**Computed lattice parameter a, Debye temperature and formation energy for crystals of space group Pm-3n**

The table lists the lattice parameter a, Debye temperature and formation energy of 17 crystals of space group Pm-3n, all calculated with PET-OMat-S in UPET.

```
crystal  a (Å)  elastic Debye temperature (K)  formation energy (eV/atom)
Nb3Al    5.213                          262.8                      -0.178
AgMo3    5.042                          269.9                       0.412
Ta3Ge    5.182                          275.1                      -0.163
NbGe3    5.165                          294.3                       0.063
PtMo3    5.004                          325.9                      -0.127
MoGe3    5.054                          359.5                       0.251
Ti3Ge    5.045                          382.0                      -0.411
Nb3Ir    5.176                          396.9                      -0.441
Nb3Co    5.091                          407.5                      -0.031
TiMo3    5.043                          421.8                       0.006
CoMo3    4.876                          427.4                       0.060
Ti3Cu    4.992                          442.7                      -0.053
AlMo3    4.960                          450.5                      -0.208
Mo3Ge    4.955                          453.5                      -0.160
V3Cu     4.703                          454.4                       0.041
Mo3Si    4.904                          523.6                      -0.329
Cr3Si    4.514                          682.9                      -0.338
```

Where the lattice parameter a is larger, the Debye temperature is usually lower. An exception is Nb3Ir against AgMo3: Nb3Ir has the larger lattice parameter a of the two (5.176 Å against 5.042 Å), yet its Debye temperature of 396.9 K is higher than that of AgMo3 (269.9 K). Among these crystals, Cr3Si has the highest Debye temperature, at 682.9 K, while Nb3Al has the lowest, at 262.8 K.